Maximum atomic spin moment, formation energy and volume per atom for a set of crystals of space group C2/m

The table below gives calculated values of the maximum atomic spin moment, formation energy and volume per atom for 20 crystals of space group C2/m. All calculations used PBE+U as implemented in VASP.

| crystal | max. spin moment of an atom (μB) | formation energy (eV/atom) | volume per atom (Å³) |
|---|---|---|---|
| Ca3V2O8 | 0.0 | -2.994 | 13.68 |
| Ba6V2ZnO12 | 0.0 | -2.825 | 15.66 |
| Sr2CoNi2F10 | 2.8 | -3.065 | 12.99 |
| NaTi2NiF11 | 1.9 | -3.357 | 13.00 |
| Ca2VFeO6 | 4.3 | -2.678 | 11.27 |
| CrFe3Ag4O8 | 4.3 | -1.229 | 12.03 |
| Cs2Ti3MnO9 | 3.1 | -2.882 | 16.17 |
| EuZn4Be4Al4 | 6.7 | 0.085 | 15.46 |
| Li4GdMg8 | 7.1 | 0.000 | 22.84 |
| Ti2NiCuF11 | 1.9 | -3.090 | 12.68 |
| LiZr2CoF11 | 2.8 | -3.657 | 13.97 |
| CsK7Fe2O6 | 3.7 | -1.443 | 22.91 |
| Mn2Ag2TeO6 | 4.6 | -1.434 | 15.54 |
| Gd2Zn3Fe14C2 | 7.0 | -0.040 | 12.87 |
| MgFe3Hg3O8 | 4.2 | -1.210 | 12.61 |
| Tl2Ni2O3F2 | 1.8 | -1.323 | 14.66 |
| ScV2CrO8 | 2.9 | -2.703 | 12.92 |
| Li4In3FeO8 | 4.3 | -2.022 | 10.91 |
| V2Cr2Cu2O11 | 2.0 | -1.721 | 12.15 |
| VMn3Ni2O8 | 4.6 | -1.912 | 11.31 |

Crystals with a larger maximum atomic spin moment tend to have a higher formation energy as well. One departure from this trend involves Cs2Ti3MnO9 and Tl2Ni2O3F2: although the maximum atomic spin moment of Cs2Ti3MnO9 is larger (3.1 μB versus 1.8 μB), its formation energy, -2.882 eV/atom, is lower than that of Tl2Ni2O3F2, -1.323 eV/atom. Likewise, LiZr2CoF11 shows a larger maximum atomic spin moment than Ba6V2ZnO12 (2.8 μB and 0.0 μB, respectively) but a formation energy that is lower (-3.657 eV/atom against -2.825 eV/atom). It should be kept in mind that calculations of this kind say nothing about whether all of these crystals can be made. Several exist only on paper.